The data set covers 10 films that contain aluminium. For each of them the table gives the electron affinity, ionisation energy and minimum direct gap, calculated with WC in SIESTA 5.4.2. The geometries were relaxed with r2SCAN in a separate step before I ran these calculations.

| crystal | crystal structure | film | electron affinity (eV) | ionisation energy (eV) | minimum direct gap (eV) |
|---|---|---|---|---|---|
| YAlO3(11-20) | R-3c | 7.9 Å | 2.33 | 6.4 | 4.06 |
| GaAlN2(11-20) | P3m1 | 6.3 Å | 3.51 | 5.8 | 2.30 |
| AlGa2As3(11-20) | P3m1 | 4.0 Å | 3.53 | 5.3 | 1.91 |
| Al2GaSb3(11-20) | P3m1 | 4.3 Å | 3.55 | 4.9 | 1.44 |
| Al3AsPN(11-20) | P3m1 | 3.7 Å | 3.74 | 5.4 | 1.65 |
| AlGaInAs3(010) | Imm2 | 10.3 Å | 4.15 | 4.9 | 1.11 |
| Al3GaO6(11-20) | R-3 | 9.8 Å | 4.37 | 7.8 | 3.41 |
| AlIn2SbAs2(100) | Imm2 | 6.4 Å | 4.52 | 4.8 | 0.65 |
| Al3GaIn2As3P3(010) | Cm | 6.1 Å | 4.61 | 5.2 | 0.60 |
| AlInO3(11-20) | R3c | 5.2 Å | 4.76 | 6.4 | 1.64 |

The minimum direct gap is largest for YAlO3(11-20), at 4.06 eV, and smallest for Al3GaIn2As3P3(010), at 0.60 eV. I see a tendency for crystals with a larger minimum direct gap to have a higher ionisation energy too, with some exceptions. Against this tendency, the ionisation energy of AlGa2As3(11-20) (5.3 eV) is lower than that of AlInO3(11-20) (6.4 eV), although AlGa2As3(11-20) has a larger minimum direct gap (1.91 eV against 1.64 eV).